Density of states near the Fermi level and mean nearest-neighbour distance for crystals that contain lithium

The data cover 6 crystals that contain lithium. Their density of states near the Fermi level and mean nearest-neighbour distance were computed in VASP at the LDA level.

| crystal | DOS within 0.2 eV of the Fermi level (states/eV per atom) | mean nearest-neighbour distance (Å) |
|---|---|---|
| LiFeSeS (P3m1) | 0.56 | 2.1896 |
| LiTiS2 (P-3m1) | 0.47 | 2.4443 |
| Li2Ag4O3 (P-3m1) | 0.45 | 2.1322 |
| LiAlPbP2 (Pmmm) | 0.39 | 2.5209 |
| Li2GaRh (F-43m) | 0.32 | 2.5339 |
| LiAu8 (I4/mmm) | 0.27 | 2.7950 |

The highest density of states near the Fermi level in the table belongs to LiFeSeS, at 0.56 states/eV per atom. The lowest belongs to LiAu8, at 0.27 states/eV per atom. The mean nearest-neighbour distance and the density of states near the Fermi level tend to move in opposite directions. Where the mean nearest-neighbour distance is larger, the density of states near the Fermi level is mostly lower. Against the trend, the density of states near the Fermi level of LiFeSeS is higher than that of Li2Ag4O3, at 0.56 states/eV per atom against 0.45 states/eV per atom. This holds although the mean nearest-neighbour distance of LiFeSeS is larger, at 2.1896 Å against 2.1322 Å.